Calculated mean nearest-neighbour distance and band gap of crystals that contain oxygen

Below are 10 crystals that contain oxygen, each with its mean nearest-neighbour distance and band gap as calculated with PBEsol in the unnamed code.

| crystal | mean nearest-neighbour distance (Å) | band gap (eV) |
|---|---|---|
| Ti3GeO8 (Cmmm) | 1.9194 | 1.50 |
| In2CdSiO6 (P-6m2) | 1.9368 | 0.00 |
| MgZn2O3 (I-4m2) | 1.9700 | 1.39 |
| AgO (P4_2/mmc) | 2.1174 | 0.00 |
| Sr2HfTiO6 (Fm-3m) | 2.1321 | 2.54 |
| Ba2CaNb4PbO12 (I4/mmm) | 2.1793 | 0.00 |
| SrNiS2O (Cmcm) | 2.2018 | 0.00 |
| BaSrZrSnO6 (P4/nmm) | 2.2177 | 4.35 |
| SbO (Pm-3m) | 2.3104 | 0.00 |
| ThO2 (fluorite) | 2.4064 | 4.40 |

AgO and Sr2HfTiO6 have nearly the same mean nearest-neighbour distance (2.1174 Å and 2.1321 Å) but clearly different values of the band gap (0.00 eV and 2.54 eV). Across these crystals, knowing the mean nearest-neighbour distance tells little about the band gap.